**Density, minimum direct gap and mean nearest-neighbour distance of crystals that contain sodium**

For 16 crystals that contain sodium, the table gives the density, minimum direct gap and mean nearest-neighbour distance. The calculations used r2SCAN as implemented in VASP. The column for mean atomic mass is derived from the formula alone.

```
crystal	structure	density (g/cm³)	minimum direct gap (eV)	mean nearest-neighbour distance (Å)	mean atomic mass (u)
NaLaAsI	P4/mmm	4.805	0.5	3.0749	91
CsNa2Bi	Heusler	4.684	0.6	3.5479	97
CsNa2CuS2	P4mm	2.978	1.0	2.5845	51
NaMgSb	P4/nmm	3.417	1.6	2.9894	56
NaAgO	I4/mmm	4.790	1.7	2.1479	49
NaSrAs	half-Heusler	3.303	2.0	3.1172	62
NaSrSb	half-Heusler	3.461	2.1	3.3081	77
Na2S	P6_3/mmc	2.155	2.5	2.8210	26
K2NaRhF6	Fm-3m	3.665	2.6	2.1935	32
Na2O	antifluorite	2.487	2.7	2.3775	21
NaLiTa2O6	P4/mmm	6.611	2.8	2.1341	49
Na2SnCl6	Fm-3m	2.651	2.9	2.6620	42
K3NaSe2O6	P-3	3.190	5.1	2.0353	33
K4NaCl5	I4/m	2.023	5.8	2.9714	36
NaCaF3	cubic perovskite	2.354	6.0	2.3776	24
NaZnF3	cubic perovskite	3.814	6.4	2.1576	29
```

The minimum direct gap is largest for NaZnF3 and smallest for NaLaAsI. Crystals with a higher mean atomic mass mostly have a smaller minimum direct gap. For Na2SnCl6 and Na2S the order is not as expected. Na2SnCl6 has a higher mean atomic mass (42 u against 26 u) and a larger minimum direct gap (2.9 eV against 2.5 eV). K4NaCl5 and Na2O likewise depart from the trend. Of the two, K4NaCl5 has the higher mean atomic mass (36 u and 21 u). The minimum direct gap of K4NaCl5 (5.8 eV) is nonetheless larger than that of Na2O (2.7 eV).